The table lists elastic constant C44, maximum zone-centre phonon frequency without LO shift and elastic constant C11 for 14 crystals that contain lead, all computed with PET-MAD-S 1.6 in UPET.

| crystal | structure | C44 (GPa) | max. phonon at Γ, no LO shift (cm⁻¹) | C11 (GPa) |
|---|---|---|---|---|
| CdGePbSe4 | I-4 | 4 | 278.38 | 36 |
| TlPbI3 | cubic perovskite | 2 | 93.09 | 42 |
| GaPb4 | I4/mmm | 10 | 107.85 | 61 |
| CdSnPbTe3 | P3m1 | 21 | 125.68 | 61 |
| CaPb2SbP | P3m1 | 3 | 240.47 | 62 |
| GeSn2Pb3 | P3m1 | 14 | 179.67 | 62 |
| LiPbP | P4_2/mmc | 2 | 590.20 | 70 |
| GeSn2Pb | P-4m2 | 24 | 209.97 | 71 |
| Pd2Pb3 | P-3m1 | 18 | 102.39 | 83 |
| Si3Ge5Pb2 | I-4m2 | 39 | 374.76 | 108 |
| GePb5C4 | R3m | 24 | 488.53 | 116 |
| PtPb3TeSe3 | P4/mmm | 16 | 128.59 | 122 |
| SiPbP2 | I-42d | 22 | 490.30 | 125 |
| MgCdPb2O6 | R3 | 48 | 570.98 | 240 |

Where the elastic constant C11 is higher, the elastic constant C44 is mostly higher as well. PtPb3TeSe3 and GeSn2Pb go against this: PtPb3TeSe3 has the higher elastic constant C11 (122 GPa vs 71 GPa), yet its elastic constant C44 is lower (16 GPa vs 24 GPa). A further case is LiPbP, whose elastic constant C11 of 70 GPa is higher than the 61 GPa of GaPb4, even though its elastic constant C44 of 2 GPa is lower than the 10 GPa of GaPb4. Similar elastic constant C11 does not mean similar elastic constant C44: LiPbP and GeSn2Pb have 70 GPa and 71 GPa, but 2 GPa and 24 GPa.